Density of states near the Fermi level, defect formation energy and maximum shift of a host atom of selected point defects in crystals that contain hafnium

All values below are calculated results, not measurements: density of states near the Fermi level, defect formation energy and maximum shift of a host atom of 12 point defects in crystals that contain hafnium, obtained with r2SCAN+D3(BJ) using VASP.

| crystal | crystal structure | defect | DOS within 0.4 eV of the Fermi level (states/eV per atom) | defect formation energy (eV) | max. shift of a host atom (Å) |
|---|---|---|---|---|---|
| HfTiTe2Se2 | P3m1 | Hf-on-Ti antisite, cell of 24 atoms | 0.2 | −0.6 | 0.078 |
| Hf2TiSe6 | C2/m | Se vacancy (next to 1 Hf and 2 Ti), cell of 26 atoms | 0.4 | 2.8 | 0.394 |
| HfSiTe | P4/nmm | Te vacancy, cell of 23 atoms | 0.3 | 3.4 | 0.038 |
| Hf2TeSe2S | P3m1 | Se vacancy (site 1 of 2), cell of 23 atoms | 0.3 | 4.3 | 0.031 |
| Hf4TeSe7 | P3m1 | Hf vacancy (site 4 of 4), cell of 35 atoms | 0.3 | 8.1 | 0.198 |
| HfTiSe4 | P-3m1 | Se vacancy (next to 3 Ti), cell of 23 atoms | 0.4 | 2.9 | 0.322 |
| ZrHfTe2Se2 | P-3m1 | Zr-on-Hf antisite, cell of 24 atoms | 0.2 | −0.2 | 0.021 |
| HfTaTe2S2 | P3m1 | Ta interstitial, cell of 25 atoms | 0.3 | 0.4 | 0.414 |
| ZrHfTe2S2 | Pm | S vacancy (next to 2 Hf and 1 Zr), cell of 23 atoms | 0.4 | 4.5 | 0.403 |
| HfNbS4 | P-3m1 | Li interstitial, cell of 25 atoms | 0.4 | −2.1 | 0.148 |
| HfTiSe2S2 | P2/m | Se-on-S antisite, cell of 24 atoms | 0.1 | 0.4 | 0.037 |
| HfPtTe2Se2 | P3m1 | Pt vacancy, cell of 23 atoms | 0.4 | 3.5 | 0.374 |

As a rule, density of states near the Fermi level and maximum shift of a host atom go up together here: a higher density of states near the Fermi level mostly comes with a larger maximum shift of a host atom. The tendency breaks for the Li interstitial in HfNbS4 and the Ta interstitial in HfTaTe2S2. Although the density of states near the Fermi level of the Li interstitial in HfNbS4 (0.4 states/eV per atom) is higher than that of the Ta interstitial in HfTaTe2S2 (0.3 states/eV per atom), the maximum shift of a host atom of the Li interstitial in HfNbS4 (0.148 Å) is smaller than that of the Ta interstitial in HfTaTe2S2 (0.414 Å).